# Crystals that contain scandium: formation energy, volume per atom and maximum atomic spin moment

For 11 crystals that contain scandium, the table gives the formation energy, volume per atom and maximum atomic spin moment as calculated in VASP 6.6.1 at the PBE+U level. The mean atomic mass was obtained from the formula and is not an output of the runs.

| crystal | structure | mean atomic mass (u) | formation energy (eV/atom) | volume per atom (Å³) | max. spin moment of an atom (μB) |
|---|---|---|---|---|---|
| Ba2Sc2NiO6 | I4mm | 47.2 | −3.060 | 15.75 | 1.8 |
| Sc3VSiO9 | P6_3 | 25.6 | −3.313 | 11.19 | 0.0 |
| Sc2Fe4O9 | P2_1/c | 30.5 | −2.310 | 12.00 | 4.2 |
| ScFe7O12 | Cm | 31.4 | −1.826 | 10.71 | 4.3 |
| Sr2ScVO5 | Ima2 | 39.0 | −3.200 | 14.94 | 1.9 |
| Sc2CoBiO6 | Cc | 45.4 | −2.603 | 13.09 | 3.0 |
| ScCoAg2F7 | Imma | 41.1 | −2.641 | 14.70 | 2.8 |
| CaScMnO4 | P2_12_12_1 | 29.1 | −2.986 | 13.61 | 3.9 |
| Sc2Cr2Fe2O9 | Pbam | 30.0 | −2.442 | 11.88 | 4.2 |
| Ba4Sc2Fe2O9 | Fmmm | 52.6 | −2.955 | 16.77 | 3.6 |
| Ba2ScCoO5 | Imma | 50.9 | −2.901 | 15.50 | 2.8 |

The formation energy and the maximum atomic spin moment tend to rise together: a higher formation energy usually comes with a larger maximum atomic spin moment. ScCoAg2F7 and CaScMnO4 go against this tendency. ScCoAg2F7 has the higher formation energy (−2.641 eV/atom against −2.986 eV/atom), yet its maximum atomic spin moment is smaller: 2.8 μB against 3.9 μB.

Of all entries, ScFe7O12 has the highest formation energy (−1.826 eV/atom) and Sc3VSiO9 the lowest formation energy (−3.313 eV/atom). The mean formation energy is −2.383 eV/atom among the 4 crystals that contain iron and −2.958 eV/atom among the rest.